# Comparing band gaps across crystals of space group Pnma

I calculated the band gaps of 13 crystals of space group Pnma with LDA. The program used was GPAW 26.7.0. The results are collected in the table. A relaxation with PBE was done first. The calculations here use the resulting structures. The mean atomic mass follows from the formula alone. No calculation was needed for it.

| crystal | band gap (eV) | mean atomic mass (u) |
|---|---|---|
| PtSi | 0.0 | 111.58 |
| CoRhAs | 0.0 | 78.92 |
| HfSO5 | 3.9 | 41.51 |
| CoWP | 0.0 | 91.25 |
| WP | 0.0 | 107.41 |
| CsPbI3 | 2.3 | 144.16 |
| CoReP | 0.0 | 92.04 |
| GeTe | 0.6 | 100.11 |
| PbAs2S4 | 0.7 | 69.33 |
| CsPbBr3 | 2.7 | 115.96 |
| CuAsS | 0.0 | 56.84 |
| CsSrBr3 | 4.1 | 92.05 |
| CsPbCl3 | 3.1 | 89.29 |

The series CsPbCl3 3.1 eV, CsPbBr3 2.7 eV, CsPbI3 2.3 eV follows one group of the periodic table downward. The band gap becomes smaller at every step. Knowing the mean atomic mass of a crystal in this table does not help much to guess its band gap.